Crystals of space group I-4m2 that contain phosphorus: calculated elastic constant C33 and Young's modulus

This table gives the elastic constant C33 and Young's modulus for 6 crystals of space group I-4m2 that contain phosphorus. The values come from calculations with MACE-MPA-0+D3(BJ), done in MACE.

\begin{tabular}{lrr}
\hline
crystal & C33 (GPa) & Young's modulus (GPa) \\
\hline
In5SbAs2P2 & 76 & 57 \\
In3AsP2 & 90 & 69 \\
In5AsP4 & 91 & 71 \\
Ga3AsP2 & 121 & 106 \\
AlGa4P5 & 123 & 105 \\
Al3AsP2 & 133 & 109 \\
\hline
\end{tabular}

As a tendency, the Young's modulus is higher in crystals whose elastic constant C33 is higher. This does not hold for every pair. Compare AlGa4P5 with Ga3AsP2. The elastic constant C33 is higher for AlGa4P5 (123 GPa) than for Ga3AsP2 (121 GPa). Still, the Young's modulus of AlGa4P5 is lower, at 105 GPa against 106 GPa. Consider Al3AsP2 109 GPa, Ga3AsP2 106 GPa, In3AsP2 69 GPa. Only one element changes, going down its group. The Young's modulus drops each time.